For 15 crystals of space group P3m1, Fermi velocity and density of states near the Fermi level were calculated with PBE using CP2K. The results are listed below.

```
crystal,mean Fermi velocity (×10⁵ m/s),DOS within 0.2 eV of the Fermi level (states/eV per atom)
AlWN2,2.391,0.7
TiZnSbN,2.392,0.6
TiWN2,2.482,0.2
YAgTeO,2.826,0.3
HfCrCN,3.076,0.4
AlWMoC,3.326,0.6
AlRu,3.548,0.6
YAuO2,3.746,0.3
TaWC2,3.756,0.6
In2CO,4.024,0.2
AlRh,4.571,0.7
PdPtSbP,5.893,0.5
InCuSnBi,8.385,0.5
ZrPbBiN,8.625,0.4
InAuSn,10.292,0.5
```

No clear link between Fermi velocity and density of states near the Fermi level appears in these data. At the top of the Fermi velocity range is InAuSn with 10.292 ×10⁵ m/s. At the bottom is AlWN2 with 2.391 ×10⁵ m/s. The calculations do not establish that all listed crystals can be made. Some exist only on paper.